## Results for point defects in crystals that contain sulfur: maximum shift of a host atom and gap between filled and empty levels

Unnamed-code calculations at the PBE level provide the maximum shift of a host atom and gap between filled and empty levels listed here for 8 point defects in crystals that contain sulfur.

```
crystal,crystal structure,defect,max. shift of a host atom (Å),gap between filled and empty levels (eV)
Zn2SeS,P-4m2,"Zn interstitial, cell of 33 atoms",0.123,0.000
Mg4Te3S,P3m1,"Mg vacancy (site 3 of 4), cell of 31 atoms",0.177,0.000
MnZnS2,Cm,"Zn vacancy, cell of 31 atoms",0.121,0.000
Cu3TeS3Cl,Cm,"Te vacancy, +0.5% biaxial strain in the (11-20) plane, cell of 31 atoms",0.429,0.000
La4MgS6O,P6_3mc,"Mg-on-La antisite (10-fold site), cell of 24 atoms",0.311,0.000
Pb7SeS6,C2/m,"S interstitial, cell of 29 atoms",0.992,0.382
MnS,Cmc2_1,"S vacancy, cell of 31 atoms",0.445,1.097
Ge2Se3S,C2,"Se interstitial, cell of 49 atoms",1.130,1.637
```

In most cases, the crystals whose gap between filled and empty levels is larger also have a larger maximum shift of a host atom. Against the tendency, the S vacancy in MnS has a larger gap between filled and empty levels than the S interstitial in Pb7SeS6 (1.097 eV against 0.382 eV) and still a maximum shift of a host atom that is smaller, 0.445 Å against 0.992 Å.